Data: change in volume per atom, distance to the site's neighbours and substitution energy of selenium-doped crystals

8 selenium-doped crystals, change in volume per atom, distance to the site's neighbours and substitution energy. All values calculated with LDA in CP2K 2026.2.

| crystal | crystal structure | defect | change in volume (%) | mean distance to neighbours (Å) | substitution energy (eV) |
|---|---|---|---|---|---|
| P | Cmce | Se-doped, cell of 24 atoms | -1.45 | 2.4200 | 0.9 |
| CdZnS2 | P3m1 | Se-doped, cell of 36 atoms | 0.83 | 2.4830 | 0.3 |
| HgS | zinc blende | Se-doped, cell of 32 atoms | 0.77 | 2.6173 | 0.2 |
| Bi2Te3 | R-3m | Se-doped, cell of 35 atoms | -0.83 | 3.1223 | -0.2 |
| Sc5AlN6 | P2/m | Se-doped, cell of 24 atoms | 6.03 | 2.4076 | 3.8 |
| GaP | zinc blende | Se-doped, cell of 32 atoms | 1.13 | 2.5021 | 0.9 |
| MgSnTeS | R3m | Se-doped, cell of 52 atoms | 0.40 | 2.7405 | 0.3 |
| InSbTe2S | R3m | Se-doped, cell of 35 atoms | -0.98 | 2.7641 | -0.1 |

Distance to the site's neighbours: maximum 3.1223 Å (Se-doped Bi2Te3), minimum 2.4076 Å (Se-doped Sc5AlN6). As a tendency, distance to the site's neighbours is smaller in crystals whose substitution energy is higher. Compare Se-doped GaP and Se-doped CdZnS2: substitution energy 0.9 eV against 0.3 eV, distance to the site's neighbours 2.5021 Å against 2.4830 Å. Here the higher substitution energy comes with a distance to the site's neighbours that is larger. Mean distance to the site's neighbours: 2.8756 Å for the 3 crystals that contain tellurium, 2.4860 Å for the rest.

Defect energies are for neutral defects, with atoms exchanged with the pure elements.